Each row gives defect formation energy and maximum gap near the Fermi level for one of 9 nitrogen vacancies in crystals that contain nitrogen. The numbers were calculated with LDA, using Quantum ESPRESSO 7.5.

```
crystal,crystal structure,defect,defect formation energy (eV),max. gap near the Fermi level (eV)
YSc3InN5,Cm,"N vacancy (next to 1 In and 5 Sc), cell of 29 atoms",3.32,0.38
Ga7InN8,P3m1,"N vacancy (site 3 of 8), cell of 47 atoms",4.20,0.99
InN,wurtzite,"N vacancy, cell of 35 atoms",1.98,0.86
ZnSiN2,P3m1,"N vacancy (next to 3 Si and 1 Zn), cell of 35 atoms",5.21,0.51
ScAlN2,R3m,"N vacancy (next to 1 Al and 3 Sc), cell of 27 atoms",4.70,1.12
GaN,zinc blende,"N vacancy, cell of 31 atoms",4.42,2.55
GaInN2,P3m1,"N vacancy (next to 3 Ga and 1 In), cell of 35 atoms",3.07,1.14
AlBN2,P-4m2,"N vacancy, −1.2% biaxial strain in the (001) plane, cell of 63 atoms",4.72,2.15
ScAlInN3,P3m1,"N vacancy (next to 3 Al and 3 In), cell of 23 atoms",3.02,0.92
```

In these crystals, maximum gap near the Fermi level and defect formation energy do not appear to be related in any clear way.

These are neutral defects. Atoms removed or added are exchanged with the pure elements.